This table holds calculated values of the band gap, formation energy and density for 9 crystals that contain magnesium. All calculations used r2SCAN and were run in VASP.

```
crystal               band gap (eV)  formation energy (eV/atom)  density (g/cm³)
LiMg2Ge (F-43m)               0.000                     −0.1212             2.88
Mg3As2P4 (P-43m)              0.000                     −0.1551             2.86
MgGeAsP (I2_12_12_1)          1.585                     −0.3782             3.62
MgTiS3 (P1)                   0.380                     −1.4621             2.79
LaMgPO (R-3m)                 2.263                     −2.2948             4.41
Mg2SiGeN4 (P2_1)              4.061                     −1.0968             3.83
Mg3Ir (P6_3/mmc)              0.000                     −0.3582             6.00
SrMg3 (P6_3/mmc)              0.000                     −0.0015             2.21
Mg2BiSb3O12 (Cmm2)            1.080                     −1.8739             6.50
```

The highest formation energy belongs to SrMg3, at −0.0015 eV/atom. The lowest belongs to LaMgPO, at −2.2948 eV/atom. In most cases, the crystal with the higher formation energy has the smaller band gap. Against the tendency, the band gap of MgGeAsP is larger than that of MgTiS3 (1.585 eV against 0.380 eV), even though MgGeAsP has the higher formation energy (−0.3782 eV/atom against −1.4621 eV/atom).